Computed minimum optical phonon frequency and density of states near the Fermi level in a set of crystals of space group R-3m

For 6 crystals of space group R-3m, the minimum optical phonon frequency and density of states near the Fermi level were calculated with rev-vdW-DF2, using VASP 6.6.1. The results are given in the following table.

| crystal | min. optical phonon at Γ (cm⁻¹) | DOS within 0.2 eV of the Fermi level (states/eV per atom) |
|---|---|---|
| NaMg2As2 | -53 | 0.3 |
| NaAl2As2 | -38 | 0.2 |
| CuS2 | 115 | 0.6 |
| FeCl2 | 148 | 0.8 |
| CuO2 | 258 | 0.9 |
| AuO2 | 338 | 0.8 |

A higher density of states near the Fermi level mostly goes together with a higher minimum optical phonon frequency in this table. An exception is found in NaMg2As2 and NaAl2As2: the density of states near the Fermi level of NaMg2As2 is higher (0.3 states/eV per atom against 0.2 states/eV per atom), but its minimum optical phonon frequency of -53 cm⁻¹ is lower than the -38 cm⁻¹ of NaAl2As2. Among these crystals the minimum optical phonon frequency is highest for AuO2 (338 cm⁻¹) and lowest for NaMg2As2 (-53 cm⁻¹).

Any negative value among the phonon frequencies below stands for an imaginary frequency. It follows that the structure is not stable in this arrangement.